**Vanadium-doped crystals that contain sulfur, calculated distance to the site's neighbours and change in volume per atom**

Below are distance to the site's neighbours and change in volume per atom of 8 vanadium-doped crystals that contain sulfur, all computed with PBE+D3(BJ) in GPAW.

| crystal | crystal structure | defect | mean distance to neighbours (Å) | change in volume (%) |
|---|---|---|---|---|
| HfSnSe2S2 | P3m1 | V-doped, cell of 24 atoms | 2.474 | -2.217 |
| TaMoSe2S2 | P-6m2 | V-doped, cell of 24 atoms | 2.483 | -0.183 |
| HfNbS4 | P2/m | V-doped, cell of 24 atoms | 2.439 | -0.240 |
| TaWSeS3 | P3m1 | V-doped, cell of 24 atoms | 2.447 | -1.261 |
| NbWS4 | P-6m2 | V-doped, cell of 24 atoms | 2.378 | -1.306 |
| TaMoS4 | P-6m2 | V-doped, cell of 24 atoms | 2.369 | -0.229 |
| ZrTi2S6 | P-3m1 | V-doped, cell of 36 atoms | 2.388 | -2.867 |
| WMo2SeS5 | P3m1 | V-doped, cell of 36 atoms | 2.359 | -1.144 |

The change in volume per atom does not follow the distance to the site's neighbours in any clear way. Of all entries, V-doped TaMoSe2S2 has the largest change in volume per atom (-0.183 %) and V-doped ZrTi2S6 the smallest (-2.867 %).